The table below lists the calculated density and volume per atom of 9 crystals of space group Cmmm, obtained with PBE in VASP 6.6.1. The mean atomic mass is not a calculated result but follows directly from the chemical formula.

```
crystal  density (g/cm³)  mean atomic mass (u)  volume per atom (Å³)
GeF5                 4.2                  27.9                  10.9
OsH2                13.9                  64.1                   7.7
WBr4Cl2              3.8                  82.1                  35.6
ScTeI4               4.0                 113.4                  47.3
TmOsH               12.8                 120.1                  15.6
CsLa4                5.5                 137.7                  41.6
HfW3Si              10.4                 151.6                  24.1
CdHg                10.4                 156.5                  25.1
Bi3F                10.2                 161.5                  26.2
```

The volume per atom spans from 7.7 Å³ for OsH2 up to 47.3 Å³ for ScTeI4. Looking down the table, the crystals with a larger volume per atom mostly show a lower density. Not every crystal follows this pattern. Compare CdHg and GeF5, whose volume per atom values are 25.1 Å³ and 10.9 Å³, respectively. Although the volume per atom of CdHg is larger, its density (10.4 g/cm³) is higher than that of GeF5 (4.2 g/cm³). The larger volume per atom of CdHg would on its own make it less dense than GeF5. What tips the balance is atomic mass: the atoms of CdHg weigh 156.5 u on average, against 27.9 u for GeF5. With density given by mean atomic mass over volume per atom, that difference accounts for the result.